For 10 crystals of space group P-6m2 I have computed the transverse speed of sound, band gap and lattice parameter a with PBE, using Quantum ESPRESSO. The results are collected in the table below. The column of mean atomic masses stands apart from the others: its values follow from the composition alone. With PBE, one should expect band gaps that are usually smaller than the measured ones.

| crystal | mean atomic mass (u) | transverse speed of sound (km/s) | band gap (eV) | a (Å) |
|---|---|---|---|---|
| RbPb2PBr2 | 115 | 1.5 | 0.287 | 4.3015 |
| Y2Te2Se | 102 | 1.7 | 0.616 | 4.6117 |
| TaNbN2 | 75 | 4.5 | 0.000 | 2.9703 |
| ZrHfN2 | 74 | 3.8 | 0.000 | 3.1734 |
| Nb3CN2 | 53 | 4.8 | 0.000 | 2.9914 |
| Ti2BrN | 47 | 3.9 | 0.000 | 3.1094 |
| ScV2BrN2 | 42 | 3.5 | 0.000 | 3.1176 |
| LiInO2 | 38 | 3.0 | 0.478 | 3.7292 |
| LiScO2 | 21 | 4.4 | 3.054 | 3.5977 |
| SiC | 20 | 7.3 | 0.612 | 3.0923 |

The highest transverse speed of sound in the table belongs to SiC and the lowest to RbPb2PBr2. Looking down the table, I see that the crystals with a larger lattice parameter a mostly show a lower transverse speed of sound.

Consider LiScO2 and ScV2BrN2. The lattice parameter a is 3.5977 Å for LiScO2 and 3.1176 Å for ScV2BrN2, so LiScO2 has the larger lattice parameter a. Its transverse speed of sound, however, is higher: 4.4 km/s, as against 3.5 km/s. Similar lattice parameters a do not imply similar transverse speeds of sound, as ScV2BrN2 and SiC show: 3.1176 Å and 3.0923 Å in lattice parameter a, but 3.5 km/s and 7.3 km/s in transverse speed of sound.